Calculated density of states near the Fermi level and substitution energy for point defects in crystals that contain vanadium

What follows is a table of 11 point defects in crystals that contain vanadium, each given with its density of states near the Fermi level and substitution energy. None of these figures was measured: they come from calculations with PBEsol, carried out in VASP.

```
crystal    crystal structure                      defect  DOS within 0.4 eV of the Fermi level (states/eV per atom)  substitution energy (eV)
VFeN2                  P-4m2  Mn-doped, cell of 32 atoms                                                       0.81                       1.0
VW3Si6Ge2               C2/m  Ga-doped, cell of 36 atoms                                                       0.28                       0.7
NbVIr2O8                Pmmm   N-doped, cell of 24 atoms                                                       0.45                       2.8
V2AlO4                  Imma  Mn-doped, cell of 28 atoms                                                       0.48                       1.4
HfVO4                   Cmmm  In-doped, cell of 24 atoms                                                       0.34                       5.7
V3B2                  P4/mbm  Ta-doped, cell of 30 atoms                                                       0.40                       0.4
VRh                   P4/mmm  Ni-doped, cell of 32 atoms                                                       1.07                       0.4
Nb2VCN2                P-6m2  Bi-doped, cell of 24 atoms                                                       0.47                       7.1
VW2Si3Ge3                 Cm  As-doped, cell of 27 atoms                                                       0.29                       0.6
TaVC2               I4_1/amd  Mn-doped, cell of 32 atoms                                                       0.52                       2.1
VMn                CsCl type  Ag-doped, cell of 32 atoms                                                       0.65                       3.1
```

In this table, the density of states near the Fermi level and the substitution energy show no clear relation to each other. The defects considered here are neutral, and their energies refer to atoms exchanged with the pure elements.